The table below gives the volume per atom, band gap and density of 8 crystals of space group Fm-3m that contain caesium. All values were obtained from PBE calculations carried out in VASP 6.6.1.

```
crystal,volume per atom (Å³),band gap (eV),density (g/cm³)
Cs,142.28,0.00,1.6
CsSi6P8,22.01,0.00,2.8
CsEu3,52.05,0.00,4.7
Cs2CaPtC6N6,24.33,0.00,2.8
Cs2SnI6,48.45,0.27,4.4
Cs2AgBiBr6,37.81,1.33,4.7
Cs2LiMoF6,16.94,2.11,4.7
Cs2AgSbF6,20.95,2.73,4.8
```

Broadly speaking, the band gap follows the density: where one is higher, the other is usually larger. CsEu3 and Cs2SnI6 depart from this pattern: with 4.7 g/cm³ against 4.4 g/cm³, CsEu3 has the higher density, yet its band gap of 0.00 eV is smaller than the 0.27 eV found for Cs2SnI6.